Computed values of maximum atomic spin moment and maximum gap near the Fermi level across point defects in crystals that contain tin

Listed below are 11 point defects in crystals that contain tin together with their maximum atomic spin moment and maximum gap near the Fermi level. Each value is the result of an HSE06 calculation performed in the unnamed code. All calculations were performed on structures that had been relaxed beforehand with PBEsol.

```
crystal     crystal structure                                                              defect  max. spin moment of an atom (μB)  max. gap near the Fermi level (eV)
SrSnS3                   Pnma                                          Bi-doped, cell of 40 atoms                              0.14                               0.794
FeAg2SnS4                Fmm2                                          Ge-doped, cell of 32 atoms                              3.40                               1.484
SiSnSe2S2                  C2                                                              25% Cl                              0.17                               0.883
Ti2SnO6                    C2                                   Li interstitial, cell of 37 atoms                              0.11                               3.605
TiSiGeSnO8               Imm2                                           N-doped, cell of 36 atoms                              0.64                               2.995
MgScGaSnN4                 Pm  C-doped, +3.6% biaxial strain in the (100) plane, cell of 32 atoms                              0.44                               1.659
SiGeSn2O8                  P2                                          Al-doped, cell of 48 atoms                              0.22                               3.497
Zn4SiSnO8                 I-4                                          Li-doped, cell of 28 atoms                              0.31                               3.232
Mg2GeSnO6                  R3                                        Sn vacancy, cell of 39 atoms                              0.62                               2.281
Si2Ge3SnN8                 Pm                                          Al-doped, cell of 28 atoms                              0.29                               2.600
MgZnSn2O6                  R3                   Zn-on-Sn antisite (site 2 of 2), cell of 40 atoms                              0.26                               2.655
```

For the crystals listed, the maximum gap near the Fermi level gives no reliable indication of the maximum atomic spin moment. The 3 crystals that contain sulfur have a mean maximum gap near the Fermi level of 1.054 eV, compared with 2.816 eV for the remaining ones. At the two ends of the range in maximum gap near the Fermi level are Bi-doped SrSnS3, with 0.794 eV, and the Li interstitial in Ti2SnO6, with 3.605 eV.